**Table of surface energy, electron affinity and band gap for films that contain mercury**

For 9 films that contain mercury, the surface energy, electron affinity and band gap were calculated at the r2SCAN level using VASP 6.6.1. The results are collected in the following table.

| crystal | crystal structure | film | surface energy (J/m²) | electron affinity (eV) | band gap (eV) |
|---|---|---|---|---|---|
| Mg4HgTe5(100) | I-4 | 10.2 Å | 0.518 | 3.813 | 2.0 |
| MgCdHgTe3(010) | Imm2 | 4.6 Å | 0.228 | 3.678 | 1.9 |
| Zn4HgTe5(11-20) | R3m | 8.7 Å | 0.251 | 3.621 | 1.8 |
| CdHg4S5(100) | Imm2 | 4.2 Å | 0.226 | 4.185 | 1.6 |
| Cu2HgI4(101) | I-42m | 5.4 Å | 0.109 | 3.918 | 1.5 |
| ZnCdHgTe3(010) | Imm2 | 9.0 Å | 0.230 | 3.864 | 1.5 |
| CdHg2Te3(11-20) | P3m1 | 9.2 Å | 0.178 | 4.104 | 1.2 |
| ZnHgTeSe(11-20) | P3m1 | 10.8 Å | 0.205 | 4.425 | 1.1 |
| Hg3TeS2(11-20) | P3m1 | 6.6 Å | 0.176 | 4.461 | 1.1 |

At one end of the surface energy range stands Mg4HgTe5(100) with 0.518 J/m². At the other end stands Cu2HgI4(101) with 0.109 J/m². In general, the larger the band gap, the higher the surface energy, although the trend is not strict. Compare Cu2HgI4(101) and ZnHgTeSe(11-20): the band gap is 1.5 eV for Cu2HgI4(101) and 1.1 eV for ZnHgTeSe(11-20), so Cu2HgI4(101) has the larger band gap. Its surface energy, however, is lower: 0.109 J/m² against 0.205 J/m².